For 11 films with (110) faces that contain copper, the surface energy and mean nearest-neighbour distance were calculated in MACE 0.3.16 at the MACE-MPA-0 level and are listed below.

```
crystal	crystal structure	film	surface energy (J/m²)	mean nearest-neighbour distance (Å)
Cu(110)	fcc	3.8 Å	1.53	2.45
Ni2Cu3(110)	I4/mmm	7.0 Å	1.77	2.46
CuPt3(110)	Pmmm	4.5 Å	1.48	2.71
NiCu2(110)	C2/m	9.9 Å	1.77	2.46
Al2Cu(110)	Immm	9.0 Å	0.60	2.64
CuPtO2(110)	Pmna	6.6 Å	1.05	1.92
HfCu2Se3(110)	C2/m	7.5 Å	0.45	2.41
GaCuTe2(110)	I-42d	8.5 Å	0.29	2.58
MgCu(110)	P4mm	4.4 Å	0.82	2.57
CoNiCu(110)	I4mm	5.2 Å	2.01	2.45
NiCu(110)	CsCl type	4.0 Å	1.44	2.45
```

No clear relation between mean nearest-neighbour distance and surface energy shows up in this table.